Point defects in crystals that contain oxygen compared by gap between filled and empty levels and outward shift of the neighbours

None of the values in this table are measured. The gap between filled and empty levels and outward shift of the neighbours of these 8 point defects in crystals that contain oxygen come from PBE calculations carried out in VASP.

```
crystal    crystal structure                                                                       defect  gap between filled and empty levels (eV)  mean outward shift of neighbours (Å)
MgCdSn2O6                 Cm                                    O vacancy (site 2 of 6), cell of 29 atoms                                     1.581                                −0.218
ZnO              zinc blende                                                  O vacancy, cell of 31 atoms                                     1.734                                −0.185
GeSnO4                P2_1/c                                          Ge-on-Sn antisite, cell of 24 atoms                                     0.320                                −0.107
La2ScAlO6                R-3                                                  O vacancy, cell of 29 atoms                                     0.995                                −0.022
Al3GaO6                   R3                            Ga-on-Al antisite (site 2 of 3), cell of 40 atoms                                     4.355                                 0.058
Al2O3                    R-3                                   Al vacancy (site 1 of 3), cell of 39 atoms                                     0.000                                 0.145
InCuO2                  R-3m  In-on-Cu antisite, −2% biaxial strain in the (0001) plane, cell of 28 atoms                                     0.299                                 0.153
Al3InO6                   R3                                   Al vacancy (site 1 of 3), cell of 39 atoms                                     0.000                                 0.194
```

- The outward shift of the neighbours runs from −0.218 Å for the O vacancy in MgCdSn2O6 up to 0.194 Å for the Al vacancy in Al3InO6.
- In most cases, going to a crystal with a larger outward shift of the neighbours brings a smaller gap between filled and empty levels.
- The tendency does not hold everywhere. Take the Ga-on-Al antisite in Al3GaO6 and the O vacancy in MgCdSn2O6: the Ga-on-Al antisite in Al3GaO6 has the larger outward shift of the neighbours, 0.058 Å against −0.218 Å, but its gap between filled and empty levels of 4.355 eV is larger than the 1.581 eV of the O vacancy in MgCdSn2O6.
- The 4 crystals that contain aluminium have a mean outward shift of the neighbours of 0.094 Å. For the others the mean is −0.089 Å.